This table reports calculated density, lattice parameter a and formation energy for 13 crystals of space group P3m1 that contain tellurium. The calculations used PBEsol+D3(BJ) in GPAW 26.7.0. Unlike the other quantities, the mean atomic mass is obtained from the formula rather than from the calculations.

\begin{tabular}{lrrrr}
\hline
crystal & density (g/cm³) & a (Å) & mean atomic mass (u) & formation energy (eV/atom) \\
\hline
Zn4TeSe2S & 5.4 & 3.96 & 72.4 & -0.561 \\
MgCd3TeSe3 & 5.3 & 4.30 & 90.8 & -0.549 \\
Al4TeSe2S & 3.7 & 3.73 & 53.2 & -0.543 \\
Ga4TeSeS2 & 5.0 & 3.72 & 68.7 & -0.520 \\
Ga8Te2Se3S3 & 5.1 & 3.74 & 71.6 & -0.498 \\
Ga4TeSe2S & 5.2 & 3.76 & 74.6 & -0.478 \\
ZnCd3TeSe3 & 5.9 & 4.24 & 95.9 & -0.441 \\
BeCd3TeSe3 & 5.8 & 4.14 & 88.8 & -0.427 \\
Ga4Te2SeS & 5.3 & 3.84 & 80.6 & -0.397 \\
Cd3HgTeSe3 & 6.5 & 4.33 & 112.8 & -0.353 \\
Cd3SnTeSe3 & 5.6 & 4.27 & 102.6 & -0.311 \\
Zn3BeTe4 & 5.8 & 4.14 & 89.4 & -0.292 \\
ZnCdHgTe3 & 6.8 & 4.43 & 126.9 & -0.206 \\
\hline
\end{tabular}

The lattice parameter a of ZnCdHgTe3, 4.43 Å, is the largest lattice parameter a in the set. At the other end lies Ga4TeSeS2, with 3.72 Å. For the majority of entries, a larger lattice parameter a is accompanied by a higher mean atomic mass. The tendency does not hold for Zn4TeSe2S relative to Ga4TeSe2S: with 3.96 Å against 3.76 Å, Zn4TeSe2S has the larger lattice parameter a, but its mean atomic mass of 72.4 u is lower than that of Ga4TeSe2S, 74.6 u. The 6 crystals that contain sulfur have a mean lattice parameter a of 3.79 Å, the others one of 4.26 Å.